Calculated mean nearest-neighbour distance and formation energy of crystals that contain niobium

Below are the mean nearest-neighbour distance and formation energy of 13 crystals that contain niobium. They were calculated with WC. The program was GPAW 26.7.0. The mean atomic mass is not a result of the calculations. It follows from the formula of each crystal.

```
crystal    structure  mean nearest-neighbour distance (Å)  formation energy (eV/atom)  mean atomic mass (u)
Li2TaNbO6         R3                               1.9300                     -2.6965                  38.4
NaNbO3           R3c                               1.9860                     -2.5905                  32.8
Na2TaNbO6         R3                               2.0132                     -2.6363                  41.6
NbVN2           Pmm2                               2.1211                     -1.2656                  43.0
Nb2VC3         P-3m1                               2.1621                     -0.5647                  45.5
HfTi4NbC6       P3m1                               2.1817                     -0.8743                  44.6
Nb6As5P        P-62m                               2.5786                     -0.7918                  80.3
NbCo2Pt       P4/mmm                               2.6157                     -0.3962                 101.5
Nb3Os          Pm-3n                               2.6317                     -0.2625                 117.2
Nb3Al          Pm-3n                               2.6498                     -0.1842                  76.4
TiNb            Pmmn                               2.7067                      0.1005                  70.4
TiNb       CsCl type                               2.7937                      0.0719                  70.4
NbAl5         P6_322                               2.7942                     -0.2104                  38.0
```

- The mean nearest-neighbour distance ranges from 1.9300 Å for Li2TaNbO6 to 2.7942 Å for NbAl5.
- Where the formation energy is higher, the mean nearest-neighbour distance is usually larger too.
- TiNb (Pmmn) and NbAl5 form an exception. TiNb (Pmmn) has the higher formation energy of the two, with 0.1005 eV/atom against -0.2104 eV/atom. Its mean nearest-neighbour distance, however, is smaller, with 2.7067 Å against 2.7942 Å.